The table lists the effective electron mass and mean nearest-neighbour distance of 7 crystals that contain caesium. All values were calculated with PBE+D4 in CP2K.

```
crystal      structure  electron mass (mₑ)  mean nearest-neighbour distance (Å)
CsRbH2          P4/mmm                 0.5                               3.0811
Cs2Rb2BrCl3       P4mm                 0.3                               3.5362
CsH          rock salt                 0.4                               3.1584
Cs3RbH4          Pm-3m                 0.5                               3.1230
CsRb3H4          Pm-3m                 0.5                               3.0375
Cs2CaH2Cl2      P4/mmm                 1.2                               2.7814
CsAgO           I4/mmm                 0.5                               2.3867
```

Cs2Rb2BrCl3 has the largest mean nearest-neighbour distance in the table, 3.5362 Å. CsAgO has the smallest, 2.3867 Å. There is an inverse trend between the effective electron mass and the mean nearest-neighbour distance. Crystals with a larger effective electron mass mostly show a smaller mean nearest-neighbour distance. An exception is Cs2CaH2Cl2. Its effective electron mass of 1.2 mₑ is larger than the 0.5 mₑ of CsAgO. Its mean nearest-neighbour distance of 2.7814 Å is larger than the 2.3867 Å of CsAgO.